The following table collects calculated defect formation energy and maximum gap near the Fermi level for 8 point defects in crystals that contain lead. We obtain them with PBE in VASP.

| crystal | crystal structure | defect | defect formation energy (eV) | max. gap near the Fermi level (eV) |
|---|---|---|---|---|
| PbSe | rock salt | H interstitial, cell of 33 atoms | 1.445 | 0.21 |
| TiSnPb2O6 | Amm2 | O vacancy (next to 2 Ti), cell of 29 atoms | 4.486 | 1.24 |
| PbO | – | O vacancy, sheet, cell of 35 atoms | 3.555 | 1.32 |
| HfTiPb2O6 | I4mm | O vacancy (next to 1 Ti), cell of 29 atoms | 5.029 | 1.39 |
| ScNbPb2O6 | Amm2 | Pb vacancy, cell of 29 atoms | 4.351 | 2.84 |
| Sn2Pb3SeS4 | Cm | Sn-on-Pb antisite (site 3 of 3), cell of 30 atoms | 0.287 | 0.22 |
| La2SnPbO6 | R-3 | O vacancy, cell of 29 atoms | 4.058 | 1.68 |
| Ba2TiPbO6 | P4mm | Pb-on-Ba antisite, cell of 40 atoms | 3.878 | 1.01 |

Crystals with a larger maximum gap near the Fermi level mostly have a higher defect formation energy as well. The tendency does not hold for the Pb vacancy in ScNbPb2O6 and the O vacancy in HfTiPb2O6. Although the Pb vacancy in ScNbPb2O6 has a larger maximum gap near the Fermi level (2.84 eV against 1.39 eV), its defect formation energy is lower than that of the O vacancy in HfTiPb2O6 (4.351 eV against 5.029 eV).

All defects here carry no charge, and their energies assume that atoms are exchanged with the pure elements.